Calculated density of states near the Fermi level and density for crystals of space group R-3m

This entry lists 14 crystals of space group R-3m together with their density of states near the Fermi level and density, which I obtained from LDA calculations in VASP. Unlike the other columns, the mean atomic mass needs no calculation, since the formula fixes it.

```
crystal	DOS within 0.2 eV of the Fermi level (states/eV per atom)	density (g/cm³)	mean atomic mass (u)
SnP	0.094	4.9	75
CdSiN2	0.198	4.8	42
Zr5CN4	0.303	7.4	52
AlCu6Pt	0.343	10.6	75
La2GaInAg4	0.371	8.8	112
Al5Ni2	0.380	4.4	36
Zr2Ru3N5	0.386	9.2	56
Nb2BC	0.396	7.6	52
CuBi	0.441	11.0	136
Ta2C	0.606	15.3	125
Ca2P	0.655	1.9	37
TiMo	1.166	7.8	72
NiRu	1.251	11.3	80
MnNi	1.610	9.4	57
```

On the whole, the density is higher where the mean atomic mass is higher. SnP does not fit this: its mean atomic mass is higher than that of Zr2Ru3N5 (75 u against 56 u), yet its density is lower (4.9 g/cm³ against 9.2 g/cm³). SnP has the heavier atoms of the two and is still less dense than Zr2Ru3N5. The reason is that its atoms take up more room: 25.595 Å³ per atom against 10.014 Å³. La2GaInAg4 and AlCu6Pt likewise break the pattern. Of the two, La2GaInAg4 has the higher mean atomic mass, 112 u against 75 u for AlCu6Pt. Even so, the density I obtained for La2GaInAg4, 8.8 g/cm³, is lower than the 10.6 g/cm³ of AlCu6Pt. The lower density of La2GaInAg4 compared with AlCu6Pt is explained by the room its atoms take up, 21.128 Å³ per atom against 11.864 Å³. That more than makes up for their greater mass. The density ranges from 1.9 g/cm³ for Ca2P to 15.3 g/cm³ for Ta2C.